### Films with (110) faces: density of states near the Fermi level and mean nearest-neighbour distance

We ran PBE calculations in Quantum ESPRESSO 7.5 for 6 films with (110) faces and report their density of states near the Fermi level and mean nearest-neighbour distance in the following table.

\begin{tabular}{lrrrr}
\hline
crystal & crystal structure & film & DOS within 0.2 eV of the Fermi level (states/eV per atom) & mean nearest-neighbour distance (Å) \\
\hline
Sn(110) & I4/mmm & 5.0 Å & 0.4 & 3.22 \\
Sc3PSe2(110) & – & 12 Å, P at the surface & 0.6 & 2.64 \\
TiRu(110) & CsCl type & 13.1 Å & 0.6 & 2.62 \\
LaPtGe(110) & I4\_1md & 7.6 Å & 0.7 & 2.68 \\
RuSi(110) & CsCl type & 4.2 Å & 0.8 & 2.47 \\
NiCuIrRu(110) & Pmm2 & 4.4 Å & 1.4 & 2.53 \\
\hline
\end{tabular}

As a rule, the mean nearest-neighbour distance tends to be smaller where the density of states near the Fermi level is higher. Compare LaPtGe(110) and TiRu(110): LaPtGe(110) has a higher density of states near the Fermi level, 0.7 states/eV per atom against 0.6 states/eV per atom, and still its mean nearest-neighbour distance of 2.68 Å is larger than the 2.62 Å of TiRu(110). The mean nearest-neighbour distance ranges from 2.47 Å for RuSi(110) to 3.22 Å for Sn(110).